**Calculated electron affinity and band gap for films with (11-20) faces**

We run PBE calculations in VASP 6.6.1 on 9 films with (11-20) faces and collect their electron affinity and band gap in the table below. Before these calculations, we relax the crystal structures with a different method, r2SCAN.

```
crystal            crystal structure    film  electron affinity (eV)  band gap (eV)
Zr2HfS6(11-20)                 P-3m1   4.7 Å                     4.8            0.4
CaCd2P2(11-20)                 P-3m1   6.4 Å                     4.0            0.5
AlGaIn3Sb5(11-20)                R3m   9.0 Å                     3.9            0.8
Al2PN(11-20)                    P3m1   5.2 Å                     3.9            1.4
CdSe(11-20)                 wurtzite   8.6 Å                     4.2            1.6
CdZnS2(11-20)                    R3m  11.8 Å                     4.1            1.8
MgCdSeS(11-20)                  P3m1   8.3 Å                     3.9            2.3
ScAlO3(11-20)                    R3c  10.1 Å                     2.7            3.9
KClO3(11-20)                     R3m   5.7 Å                     1.1            5.5
```

The band gap runs from 0.4 eV for Zr2HfS6(11-20) up to 5.5 eV for KClO3(11-20). If we compare any two crystals, the one with the larger electron affinity most often has the smaller band gap. One exception shows up with CdZnS2(11-20) and AlGaIn3Sb5(11-20): CdZnS2(11-20) has the larger electron affinity (4.1 eV against 3.9 eV), and still its band gap is larger, 1.8 eV against 0.8 eV.